## Crystals of three elements compared by band gap and effective electron mass

For 9 crystals of three elements, the band gap and effective electron mass were calculated with r2SCAN, using the unnamed code, and the results are collected in the following table. The geometries were not optimised in this step, having previously been relaxed with r2SCAN+rVV10. Unlike the other quantities, the mean atomic mass is not calculated but derived from the chemical formula.

| crystal | structure | mean atomic mass (u) | band gap (eV) | electron mass (mₑ) |
|---|---|---|---|---|
| GeBi2Se4 | R3m | 115.2 | 0.3 | 0.274 |
| Ge3Sn5O8 | Imm2 | 58.7 | 0.4 | 0.256 |
| GeSn3O4 | P4mm | 61.6 | 0.4 | 0.255 |
| Ga2BrN | P-6m2 | 58.3 | 0.7 | 0.859 |
| Mo4TeS7 | Cm | 61.3 | 0.7 | 0.617 |
| HfPtS4 | C2/m | 83.6 | 0.8 | 0.405 |
| MgGe5O6 | Pmm2 | 40.3 | 0.8 | 0.454 |
| MgSn3O4 | P4mm | 55.6 | 1.2 | 0.472 |
| ZnMoO4 | C2/c | 37.6 | 3.0 | 3.955 |

The table shows a broad tendency for the effective electron mass to follow the band gap: where the band gap is larger, the effective electron mass is usually larger too. HfPtS4 departs from this trend. Its band gap is larger than that of Ga2BrN (0.8 eV against 0.7 eV), yet its effective electron mass is smaller (0.405 mₑ against 0.859 mₑ). At the extremes of the table are ZnMoO4, whose effective electron mass of 3.955 mₑ is the largest effective electron mass listed, and GeSn3O4, whose effective electron mass of 0.255 mₑ is the smallest effective electron mass.